**Reading a table of crystals that contain bismuth: minimum direct gaps**

The minimum direct gaps of 11 crystals that contain bismuth appear in the table that follows. They come from calculations with HSEsol, carried out in VASP. It should be borne in mind that the atomic positions and cell shapes come from a prior relaxation with r2SCAN+D3(BJ). The mean atomic mass is not a result of the calculations. It follows directly from the chemical formula.

```
crystal      structure  mean atomic mass (u)  minimum direct gap (eV)
Bi2Te2Se          R-3m                150.43                     0.58
BiSbTe3            R3m                142.71                     0.51
Bi2Te2S           R-3m                141.04                     0.65
BiSbTe2Se       P2_1/m                132.98                     0.45
BiSb5Te9            Cm                131.08                     0.38
BiTeCl          P6_3mc                124.01                     1.73
BiSb3Te3Se3        R3m                119.40                     0.22
GeSnBi4Se8          Cm                118.50                     0.22
BiSbSe3            R3m                113.53                     0.48
CuBiSeCl2         Cmcm                 84.48                     1.65
NbBiC2          P6_3mc                 81.48                     1.72
```

Taking the 5 crystals that contain antimony on their own, we find a mean minimum direct gap of 0.41 eV. For the remainder the mean is 1.09 eV. The minimum direct gap does not follow the mean atomic mass in any obvious way here.